Calculated values of band gap and effective electron mass across crystals that contain aluminium

What follows is a table of band gap and effective electron mass for 8 crystals that contain aluminium, computed with GPAW 26.7.0 at the r2SCAN+D3(BJ) level. The calculations start from crystal structures that had previously been relaxed with r2SCAN. Unlike the other columns, the mean atomic mass is not calculated in these runs. It is derived from the formula alone.

```
crystal	structure	mean atomic mass (u)	band gap (eV)	electron mass (mₑ)
Al3GaSbAs3	Amm2	62.15	0.5	0.09
AlAuSe2	I-42d	95.47	0.6	0.10
AlGaIn2As4	Cm	78.25	0.7	0.05
Sr2AlBiO6	Fm-3m	50.72	1.0	0.22
AlGaIn2N4	Cm	47.80	1.1	0.14
AlGa2In3P6	Cm	58.06	1.4	0.14
Al4As3P	Pmm2	45.46	1.7	0.30
Zn2Al3InO8	R-3m	32.47	3.5	0.33
```

The mean atomic masses and effective electron masses in the table broadly move in opposite directions, so that a crystal with a higher mean atomic mass usually has a smaller effective electron mass. An example that runs the other way is AlAuSe2, whose mean atomic mass of 95.47 u is higher than the 62.15 u of Al3GaSbAs3, while its effective electron mass, 0.10 mₑ, is larger than the 0.09 mₑ found for Al3GaSbAs3. Taken together, the 4 crystals in the table that contain gallium reach a mean effective electron mass of 0.11 mₑ, while the others average 0.24 mₑ.

Calculations of this kind do not show whether all of these crystals can actually be made, and some of them exist only on paper.